For 9 point defects in crystals that contain oxygen I calculated the maximum gap near the Fermi level and maximum atomic spin moment with PBE+U, running the calculations in VASP. The table lists the results. The geometries were relaxed with PBEsol in a separate step before I ran these calculations.

```
crystal    crystal structure                                             defect  max. gap near the Fermi level (eV)  max. spin moment of an atom (μB)
ScGa2InO6                 R3                                           12.5% Zn                                2.81                             0.103
GaInO3                    R3                                             25% Zn                                1.87                             0.129
SrTiO3      cubic perovskite                   H interstitial, cell of 41 atoms                                1.04                             0.319
NbVO5                     Cc                                              10% N                                0.71                             0.514
TiSi2O6                   C2                         Nb-doped, cell of 36 atoms                                4.30                             0.680
MgGeO3                    Cm                                             25% Cu                                0.43                             0.712
TiNi4GeO8              F-43m                                            12.5% N                                2.04                             1.786
CrBO3                   R-3c                         Sn-doped, cell of 40 atoms                                2.33                             3.189
ScFeBi2O6                 R3  Fe-on-Bi antisite (site 2 of 2), cell of 30 atoms                                1.68                             4.268
```

In this table I see no clear relation between the maximum gap near the Fermi level and the maximum atomic spin moment. In this table Nb-doped TiSi2O6 reaches the largest maximum gap near the Fermi level, 4.30 eV, while MgGeO3 with 25% Cu has the smallest maximum gap near the Fermi level, 0.43 eV.